Calculated formation energy and volume per atom of crystals that contain oxygen

For 9 crystals that contain oxygen, the formation energy and volume per atom were calculated with PBEsol using VASP, and the results are gathered in the following table. It should be kept in mind that the mean atomic mass is determined by the formula and is not an outcome of the calculations.

| crystal | formation energy (eV/atom) | volume per atom (Å³) | mean atomic mass (u) |
|---|---|---|---|
| IrO2 (I4_1/amd) | -0.5940 | 12.1 | 74.74 |
| NaHfTiBiO6 (F-43m) | -2.5269 | 12.4 | 55.43 |
| Fe2GeO (Cmmm) | -0.2997 | 11.5 | 50.08 |
| SrCaScIrO6 (F-43m) | -2.4433 | 12.5 | 46.09 |
| LaTiSnO6 (I-4) | -2.4613 | 13.4 | 44.61 |
| ScSiO (R-3m) | -2.1459 | 14.4 | 29.68 |
| VFeO4 (Cmcm) | -1.8761 | 11.7 | 28.46 |
| Li6BiAsO8 (P2) | -1.7582 | 9.3 | 28.35 |
| KBe2BH2O3 (R32) | -1.7790 | 11.1 | 13.11 |

The largest volume per atom in the table is found for ScSiO, namely 14.4 Å³, and the smallest for Li6BiAsO8, namely 9.3 Å³. On the whole, crystals with a larger volume per atom tend to have a lower formation energy, although the tendency is not without exceptions. The comparison between ScSiO and NaHfTiBiO6 does not fit this picture. The volume per atom of ScSiO is 14.4 Å³, larger than the 12.4 Å³ of NaHfTiBiO6, but the formation energy of ScSiO is higher, at -2.1459 eV/atom compared with -2.5269 eV/atom. Likewise, IrO2 has a larger volume per atom than KBe2BH2O3, with 12.1 Å³ as opposed to 11.1 Å³, but its formation energy is higher: -0.5940 eV/atom for IrO2 and -1.7790 eV/atom for KBe2BH2O3.